Point defects in crystals that contain silicon: defect formation energy, outward shift of the neighbours, maximum shift of a host atom and gap between filled and empty levels

We calculate the defect formation energy, outward shift of the neighbours, maximum shift of a host atom and gap between filled and empty levels of 8 point defects in crystals that contain silicon with PBE, running GPAW 26.7.0, and collect the results in this table.

```
crystal   crystal structure                                                                                        defect  defect formation energy (eV)  mean outward shift of neighbours (Å)  max. shift of a host atom (Å)  gap between filled and empty levels (eV)
SiGe7                 P-42m                  Ge-on-Si antisite, −1.5% biaxial strain in the (001) plane, cell of 32 atoms                         0.081                                 0.045                            0.0                                     0.070
SiGe5                    Cm  Si-on-Ge antisite (site 3 of 5), +1.5% biaxial strain in the (11-20) plane, cell of 24 atoms                        -0.071                                -0.038                            0.0                                     0.000
Si5Ge2C                 I-4                                             Ge-on-Si antisite (next to 1 C), cell of 32 atoms                         0.253                                 0.066                            0.1                                     0.243
Si3Ge3N8               R-3m                                             Ge-on-Si antisite (6-fold site), cell of 28 atoms                         2.331                                 0.064                            0.1                                     1.714
Si3Sn                   R3m                                   Sn-on-Si antisite (next to 3 Si and 1 Sn), cell of 28 atoms                        -0.627                                 0.172                            0.2                                     0.248
Si3Ge                  R-3m                                          Si vacancy (next to 3 Ge and 1 Si), cell of 31 atoms                         2.396                                -0.111                            0.3                                     0.000
PtRuSiGe               P2_1                                                                  Si vacancy, cell of 31 atoms                         1.122                                -0.055                            0.5                                     0.000
Si3Ge2                  R3m                                                    Si vacancy (site 5 of 6), cell of 39 atoms                         2.168                                -0.153                            0.5                                     0.000
```

The outward shift of the neighbours and the gap between filled and empty levels tend to rise together: a larger outward shift of the neighbours usually comes with a larger gap between filled and empty levels. The Ge-on-Si antisite in Si5Ge2C and the Ge-on-Si antisite in Si3Ge3N8 run against this tendency: the Ge-on-Si antisite in Si5Ge2C has the larger outward shift of the neighbours (0.066 Å against 0.064 Å), yet its gap between filled and empty levels is smaller (0.243 eV against 1.714 eV).

Defect energies here refer to neutral defects, with atoms exchanged with the pure elements.